### Calculated density, Poisson's ratio and lattice parameter a of crystals of space group P-42m

The table lists the density, Poisson's ratio and lattice parameter a of 11 crystals of space group P-42m. All values were calculated with MACE-MPA-0 in MACE.

```
crystal     density (g/cm³)  Poisson's ratio   a (Å)
CaZnCd2O4               5.1             0.39  5.0077
CaCdHg6S8               6.1             0.38  6.0419
Zn4TeSe2O               5.5             0.36  5.5408
CaBe6CdS8               2.7             0.36  5.2156
ZnCdHg2S4               5.9             0.35  5.8443
Al5Ga3Au4               8.3             0.35  6.1029
AlGaIn2As4              4.9             0.31  5.9512
AlGaIn2Sb4              5.1             0.30  6.3945
AlGaIn2P4               4.0             0.30  5.7264
AlGaIn2N4               6.0             0.29  4.7042
AlGaB2As4               4.7             0.29  5.1523
```

Averaged over the 6 crystals that contain gallium, the Poisson's ratio is 0.31. The other crystals average 0.37. In this set, the density does not follow the Poisson's ratio in any clear way.